# Computed volume per atom and formation energy for crystals of space group Cm

Calculated values, PET-MAD-S 1.6 in UPET 0.3.1: volume per atom and formation energy for 12 crystals of space group Cm, one row per crystal.

| crystal | volume per atom (Å³) | formation energy (eV/atom) |
|---|---|---|
| Mg2TeS | 27.7 | -1.329 |
| Al4Ga2As3P2N | 19.8 | -0.538 |
| Ga5AsP4 | 20.7 | -0.501 |
| Zn2Cd2SnTe5 | 33.8 | -0.436 |
| Al4Sb2AsP | 25.3 | -0.423 |
| Al2B3P5 | 14.7 | -0.363 |
| AlGaIn4Sb3As3 | 29.6 | -0.290 |
| Al2Ga4Sb3N3 | 18.3 | -0.217 |
| Si2Ge | 21.0 | 0.003 |
| Si3Ge2 | 21.1 | 0.003 |
| Ga2B3Sb2N3 | 13.7 | 0.017 |
| Si7Sn9 | 28.2 | 0.157 |

In these crystals the formation energy and the volume per atom look unrelated. The volume per atom runs from 13.7 Å³ for Ga2B3Sb2N3 up to 33.8 Å³ for Zn2Cd2SnTe5.